# A table of phonon-limited resistivity at 300 K and electron–phonon coupling constant for crystals of three elements

Below are calculated values of the phonon-limited resistivity at 300 K and electron–phonon coupling constant for 9 crystals of three elements, obtained with PBEsol in the unnamed code.

| crystal | resistivity from phonons at 300 K (μΩ cm) | electron–phonon coupling λ |
|---|---|---|
| InCuAg2 (I-4m2) | 5 | 0.3 |
| ScHfN2 (P4/nmm) | 11 | 0.4 |
| Zr4CN3 (Pm-3m) | 14 | 0.5 |
| TiTaC2 (R-3m) | 14 | 0.5 |
| LaCd2Ge2 (P-3m1) | 19 | 0.4 |
| ZrTaC2 (P4/nmm) | 22 | 0.5 |
| Ti2TaMo3 (P4/mmm) | 23 | 1.2 |
| HfTaN2 (P6_3/mmc) | 45 | 1.3 |
| TiMoN2 (P-6m2) | 57 | 0.8 |

TiMoN2 stands out with the highest phonon-limited resistivity at 300 K, 57 μΩ cm, whereas the lowest value, 5 μΩ cm, is found for InCuAg2. The electron–phonon coupling constant tends to follow the phonon-limited resistivity at 300 K, being larger for most crystals whose phonon-limited resistivity at 300 K is higher. LaCd2Ge2 and Zr4CN3 go against this tendency: with a phonon-limited resistivity at 300 K of 19 μΩ cm, LaCd2Ge2 exceeds Zr4CN3 (14 μΩ cm) in this respect, yet its electron–phonon coupling constant, 0.4, is smaller than that of Zr4CN3, 0.5. The 4 crystals that contain nitrogen have a mean phonon-limited resistivity at 300 K of 32 μΩ cm, compared with 17 μΩ cm for the others.